### Mean nearest-neighbour distance and band gap across a set of crystals of space group P3m1 that contain tellurium

This update covers 9 crystals of space group P3m1 that contain tellurium, with the mean nearest-neighbour distance and band gap of each calculated with PBE in VASP.

| crystal | mean nearest-neighbour distance (Å) | band gap (eV) |
|---|---|---|
| LiYTeO | 2.187 | 0.32 |
| Zn3Cd3TeS5 | 2.436 | 0.20 |
| Zn3Pb3TeS5 | 2.531 | 0.00 |
| Cd6TeSe2S3 | 2.622 | 0.00 |
| Cd4Pb2TeS5 | 2.667 | 0.90 |
| MgZn5Pb2Te8 | 2.752 | 0.88 |
| MnZnTeSe | 2.762 | 0.00 |
| MgZnHgTe3 | 2.765 | 0.36 |
| Cd5HgTe4Se2 | 2.778 | 0.00 |

Averaged over the 3 crystals that contain lead, the band gap is 0.59 eV. The other crystals average 0.15 eV. The band gap and the mean nearest-neighbour distance don't seem to be connected in any clear way here.

These calculations don't settle whether each crystal can be made. A few of them exist only on paper so far.